**Net spin moment per atom and density across crystals of three elements**

The table below lists the calculated net spin moment per atom and density of 13 crystals of three elements. All values were obtained with PBEsol in the unnamed code.

```json
[
  {"crystal": "Ti3VO8", "structure": "P6_3mc", "net moment per atom (μB)": 0.083, "density (g/cm³)": 4.09},
  {"crystal": "Fe3TeO6", "structure": "R3", "net moment per atom (μB)": 0.410, "density (g/cm³)": 5.99},
  {"crystal": "Zn2Cu5O7", "structure": "C2/m", "net moment per atom (μB)": 0.014, "density (g/cm³)": 7.16},
  {"crystal": "VWO4", "structure": "P2_1/m", "net moment per atom (μB)": 0.205, "density (g/cm³)": 7.49},
  {"crystal": "CrRu3Si4", "structure": "R3", "net moment per atom (μB)": 0.174, "density (g/cm³)": 7.68},
  {"crystal": "CrFeGe", "structure": "P-62m", "net moment per atom (μB)": 0.918, "density (g/cm³)": 8.10},
  {"crystal": "AlFe2Sn", "structure": "P-3m1", "net moment per atom (μB)": 0.117, "density (g/cm³)": 8.18},
  {"crystal": "ZrMn6Sn6", "structure": "P6/mmm", "net moment per atom (μB)": 0.981, "density (g/cm³)": 8.69},
  {"crystal": "Fe2CoNi2", "structure": "I4/mmm", "net moment per atom (μB)": 1.495, "density (g/cm³)": 8.97},
  {"crystal": "NdCdPd", "structure": "P-62m", "net moment per atom (μB)": 1.228, "density (g/cm³)": 9.05},
  {"crystal": "Co3Ni3Ru2", "structure": "P-4m2", "net moment per atom (μB)": 0.692, "density (g/cm³)": 10.36},
  {"crystal": "Co2Ni5Pt", "structure": "I4/mmm", "net moment per atom (μB)": 0.894, "density (g/cm³)": 11.33},
  {"crystal": "Co12PdIr3", "structure": "P-6m2", "net moment per atom (μB)": 1.246, "density (g/cm³)": 12.45}
]
```

The density ranges from 4.09 g/cm³ for Ti3VO8 to 12.45 g/cm³ for Co12PdIr3. A higher density usually goes along with a larger net spin moment per atom, although the pattern is not strict. The trend fails for AlFe2Sn against Fe3TeO6: AlFe2Sn leads in density (8.18 g/cm³ against 5.99 g/cm³), but its net spin moment per atom is smaller (0.117 μB against 0.410 μB).